Quantum ESPRESSO was used with PBEsol to calculate band gap and formation energy. The calculations cover 13 crystals of space group P1. The table below gives the results. Unlike the other values, the mean atomic mass requires no calculation. The formula determines it.

| crystal | band gap (eV) | mean atomic mass (u) | formation energy (eV/atom) |
|---|---|---|---|
| AlIn4SbAs3P | 0.167 | 86.38 | -0.2107 |
| Sn6TeSe3S4 | 0.000 | 86.07 | -0.3758 |
| Al4In6SbAs8P | 0.382 | 77.45 | -0.2598 |
| Zn2Cd3TeSeS3 | 0.763 | 77.07 | -0.5882 |
| Al3GaIn4As4P4 | 0.903 | 64.60 | -0.3200 |
| HfTiW2O8 | 0.000 | 60.17 | -2.5255 |
| CdCu2GeS4 | 0.219 | 55.05 | -0.4257 |
| TiGe3N4O2 | 2.871 | 35.38 | -0.9385 |
| Y2Al3GaN6 | 2.241 | 34.38 | -1.3852 |
| Ti3GeN4O2 | 2.241 | 30.43 | -1.5707 |
| SiGeSO3 | 3.486 | 30.13 | -1.7875 |
| Al3GaPN3 | 0.147 | 27.96 | -0.9003 |
| Na2Ga2Si3GeO12 | 3.917 | 26.71 | -2.3601 |

As a rule, the formation energy is higher in crystals whose mean atomic mass is higher. Compare HfTiW2O8 with Al3GaPN3. The mean atomic mass is 60.17 u for HfTiW2O8 and 27.96 u for Al3GaPN3, so it is higher for HfTiW2O8. The formation energy is -2.5255 eV/atom for HfTiW2O8 and -0.9003 eV/atom for Al3GaPN3, which is lower for HfTiW2O8. The formation energy is highest for AlIn4SbAs3P (-0.2107 eV/atom) and lowest for HfTiW2O8 (-2.5255 eV/atom). The 5 crystals that contain oxygen have a mean formation energy of -1.8365 eV/atom. The other crystals have a mean formation energy of -0.5582 eV/atom.